Minimum direct gap and volume per atom for a set of crystals of space group I-4 that contain phosphorus

In this exercise we work with 9 crystals of space group I-4 that contain phosphorus, whose minimum direct gap and volume per atom were computed at the SCAN+rVV10 level in VASP 6.6.1. Only the mean atomic mass was obtained without calculation, simply from the formula.

```
crystal,minimum direct gap (eV),mean atomic mass (u),volume per atom (Å³)
Li2CuPS4,2.465,29.58,18.20
InB4Sb4P,1.315,67.61,18.88
CuAu2PS4,0.725,77.09,18.98
CuAg2PS4,1.670,54.81,19.42
Na2CuPS4,2.450,33.59,20.25
Zn2SiSnP4,1.711,50.18,20.42
SiSnPb2P4,0.554,85.64,24.59
Ga4InSb4P,0.263,91.17,27.54
Al4InSb4P,1.670,74.08,27.98
```

Reading down the column, Li2CuPS4 has the largest minimum direct gap, 2.465 eV, and Ga4InSb4P the smallest, 0.263 eV. Mean atomic mass and minimum direct gap tend to move in opposite directions here, a higher mean atomic mass mostly coming with a smaller minimum direct gap. Compare Al4InSb4P with InB4Sb4P. With 74.08 u against 67.61 u, Al4InSb4P has the higher mean atomic mass, and still its minimum direct gap is larger: 1.670 eV against 1.315 eV. Splitting the table helps. For the 4 crystals that contain copper, the mean minimum direct gap is 1.827 eV, and for the remaining ones it is 1.103 eV.